Below are 13 crystals of space group R-3m, each with its formation energy, elastic constant C13 and elastic constant C11 as calculated with MACE-MPA-0 in MACE.

| crystal | formation energy (eV/atom) | C13 (GPa) | C11 (GPa) |
|---|---|---|---|
| CaLi4HgSn2 | −0.42 | 10.7 | 65.17 |
| Mg2AlIn3O8 | −2.25 | 83.8 | 230.59 |
| Y2Ga3N5 | −0.60 | 82.6 | 249.24 |
| Sn2SeS | −0.42 | 44.3 | 75.65 |
| Ta3Fe3S8 | −0.61 | 46.2 | 108.06 |
| ZrVN2 | −1.30 | 161.5 | 343.77 |
| LaZrN2 | −1.59 | 124.0 | 327.71 |
| Hf5C4N | −1.22 | 147.9 | 550.49 |
| TiNbO4 | −2.69 | 223.3 | 316.51 |
| KSbO2 | −1.35 | 38.6 | 138.36 |
| NaPt2S3 | −0.62 | 26.1 | 95.82 |
| CoCu | 0.13 | 84.4 | 331.05 |
| Hf2V2WC5 | −0.52 | 224.8 | 551.78 |

- The elastic constant C13 ranges from 10.7 GPa for CaLi4HgSn2 up to 224.8 GPa for Hf2V2WC5.
- Crystals with a higher elastic constant C13 mostly have a higher elastic constant C11 too.
- Compare TiNbO4 and Hf5C4N. The elastic constant C13 of TiNbO4 is higher, 223.3 GPa against 147.9 GPa, but its elastic constant C11 is lower: 316.51 GPa against 550.49 GPa.
- Of the crystals here, 3 contain sulfur. The elastic constant C13 averages 38.9 GPa among them and 118.2 GPa among the rest.